### Crystals that contain strontium: formation energy, density and minimum direct gap

This log entry collects the formation energy, density and minimum direct gap of 13 crystals that contain strontium, calculated at the r2SCAN level in the unnamed code. Unlike the other columns, the mean atomic mass was not obtained from the calculations. It follows from the formula.

```json
[
  {"crystal": "SrBiIO2 (Cmcm)", "formation energy (eV/atom)": -2.0680, "density (g/cm³)": 6.5, "mean atomic mass (u)": 91.1, "minimum direct gap (eV)": 3.8},
  {"crystal": "BaSrHfSnO6 (P4/nmm)", "formation energy (eV/atom)": -3.0495, "density (g/cm³)": 7.3, "mean atomic mass (u)": 61.8, "minimum direct gap (eV)": 3.2},
  {"crystal": "SrSn2PbO6 (P4/mmm)", "formation energy (eV/atom)": -1.9981, "density (g/cm³)": 7.7, "mean atomic mass (u)": 62.8, "minimum direct gap (eV)": 3.1},
  {"crystal": "SrTi2PbO6 (Amm2)", "formation energy (eV/atom)": -2.9968, "density (g/cm³)": 6.6, "mean atomic mass (u)": 48.7, "minimum direct gap (eV)": 3.0},
  {"crystal": "Sr2TiO4 (I4/mmm)", "formation energy (eV/atom)": -3.3510, "density (g/cm³)": 5.0, "mean atomic mass (u)": 41.0, "minimum direct gap (eV)": 2.6},
  {"crystal": "BaSrCa2Ti4O12 (I4/mmm)", "formation energy (eV/atom)": -3.4045, "density (g/cm³)": 4.8, "mean atomic mass (u)": 34.4, "minimum direct gap (eV)": 2.3},
  {"crystal": "Sr2Sb2S3O2 (C2/m)", "formation energy (eV/atom)": -1.7206, "density (g/cm³)": 4.6, "mean atomic mass (u)": 60.8, "minimum direct gap (eV)": 1.4},
  {"crystal": "SrSnS3 (Pnma)", "formation energy (eV/atom)": -1.3210, "density (g/cm³)": 4.4, "mean atomic mass (u)": 60.5, "minimum direct gap (eV)": 1.4},
  {"crystal": "SrCaCd4P4 (C2/m)", "formation energy (eV/atom)": -0.7319, "density (g/cm³)": 5.0, "mean atomic mass (u)": 70.1, "minimum direct gap (eV)": 1.3},
  {"crystal": "SrGeS3 (R32)", "formation energy (eV/atom)": -0.8957, "density (g/cm³)": 3.6, "mean atomic mass (u)": 51.3, "minimum direct gap (eV)": 0.6},
  {"crystal": "SrSnS3 (P6_3mc)", "formation energy (eV/atom)": -1.1161, "density (g/cm³)": 3.9, "mean atomic mass (u)": 60.5, "minimum direct gap (eV)": 0.6},
  {"crystal": "Sr6TeCN2 (P4/mmm)", "formation energy (eV/atom)": -0.5179, "density (g/cm³)": 4.5, "mean atomic mass (u)": 69.3, "minimum direct gap (eV)": 0.4},
  {"crystal": "BaSrCd4Sb4 (P2/m)", "formation energy (eV/atom)": -0.6712, "density (g/cm³)": 6.1, "mean atomic mass (u)": 116.2, "minimum direct gap (eV)": 0.3}
]
```

- As a rule, though with exceptions, the minimum direct gap is smaller in crystals whose formation energy is higher.
- An exception is SrBiIO2 against BaSrCa2Ti4O12. Its formation energy is higher (−2.0680 eV/atom against −3.4045 eV/atom), yet its minimum direct gap is larger (3.8 eV against 2.3 eV).
- Among the 7 crystals that contain oxygen, the mean minimum direct gap comes to 2.8 eV, while the others have a mean of 0.8 eV.